Maximum gap near the Fermi level, maximum atomic spin moment and change in volume per atom of point defects in crystals that contain oxygen from calculation

The following table gives calculated values of maximum gap near the Fermi level, maximum atomic spin moment and change in volume per atom for 8 point defects in crystals that contain oxygen. The calculations were carried out in the unnamed plane-wave code at the PBE level.

| crystal | crystal structure | defect | max. gap near the Fermi level (eV) | max. spin moment of an atom (μB) | change in volume (%) |
|---|---|---|---|---|---|
| ScInSi2O7 | C2 | Mg-doped, cell of 44 atoms | 3.60 | 0.109 | −0.620 |
| Al2O3 | C2/m | 8.33% Ge | 2.38 | 0.158 | 2.392 |
| Ta2O5 | Cmmm | 2% N | 1.28 | 0.509 | 0.236 |
| TiO2 | C2/m | 6.25% N | 1.37 | 0.523 | 0.858 |
| MgO | wurtzite | 4.17% N | 2.04 | 0.577 | 0.462 |
| Sr2VGaO6 | Fm-3m | Cl-doped, cell of 40 atoms | 1.07 | 0.688 | 12.711 |
| Sr2NiTeO6 | I4/m | La-doped, cell of 50 atoms | 0.32 | 1.463 | 0.662 |
| VCr2AlO6 | R3 | Ga-doped, cell of 40 atoms | 0.64 | 2.442 | 0.867 |

The maximum atomic spin moment and the maximum gap near the Fermi level broadly move in opposite directions, so that crystals whose maximum atomic spin moment is larger usually have a smaller maximum gap near the Fermi level. An exception to the trend appears when MgO with 4.17% N is compared with Ta2O5 with 2% N. The maximum atomic spin moment of MgO with 4.17% N, 0.577 μB, is larger than that of Ta2O5 with 2% N, 0.509 μB, and still its maximum gap near the Fermi level is larger, 2.04 eV against 1.28 eV. Within the table, Mg-doped ScInSi2O7 has the largest maximum gap near the Fermi level, at 3.60 eV, while La-doped Sr2NiTeO6 has the smallest, at 0.32 eV.